Calculations with rev-vdW-DF2 in Quantum ESPRESSO gave the formation energies shown below for 19 crystals that contain molybdenum. No calculation is needed for the mean atomic mass, which follows from the formula.

```
crystal	structure	formation energy (eV/atom)	mean atomic mass (u)
PdMoTe4	P-3m1	-0.078	118.80
Zr2MoSnS8	P3m1	-1.111	54.47
MoSnS4	P-3m1	-0.534	57.15
MoSn2S6	R-3	-0.538	58.41
Mo4Te2Se3S3	Pm	-0.681	81.01
Mo4TeS7	R3m	-0.924	61.32
NbW2MoTe8	Pmm2	-0.169	131.44
WMo3Te5Se3	P3m1	-0.331	112.22
PtMoSe4	P-3m1	-0.337	101.15
NbWMo2Se8	P-6m2	-0.688	91.70
Mo2Sn2Se7S	P3m1	-0.309	84.51
HfPtMoSe6	R3	-0.604	104.82
TiMo3Te8	P-6m2	-0.308	113.04
MoAsBr	P-6m2	-0.069	83.59
Mo2Te2SeS	P-6m2	-0.503	93.02
NbMoTe2Se2	P-6m2	-0.549	100.33
Mo2Se3S	P3m1	-0.766	76.81
ReMoSe4	Cm	-0.420	99.67
MoSeS	Pm	-0.730	68.99
```

The mean atomic mass and the formation energy tend to rise together. Where the mean atomic mass is higher, the formation energy is mostly higher. The tendency does not hold for HfPtMoSe6 and MoAsBr. Although HfPtMoSe6 has the higher mean atomic mass, 104.82 u against 83.59 u, its formation energy of -0.604 eV/atom is lower than the -0.069 eV/atom of MoAsBr. Likewise, NbWMo2Se8 and MoSnS4 do not follow the tendency: although the mean atomic mass of NbWMo2Se8 (91.70 u) is higher than that of MoSnS4 (57.15 u), the formation energy of NbWMo2Se8 (-0.688 eV/atom) is lower than that of MoSnS4 (-0.534 eV/atom). MoAsBr has the highest formation energy in the table, -0.069 eV/atom, and Zr2MoSnS8 the lowest, -1.111 eV/atom. Mean formation energy: -0.677 eV/atom for the 9 crystals that contain sulfur, -0.355 eV/atom for the rest.

Calculations of this kind say nothing about whether each crystal can be made, and some of these crystals exist only on paper.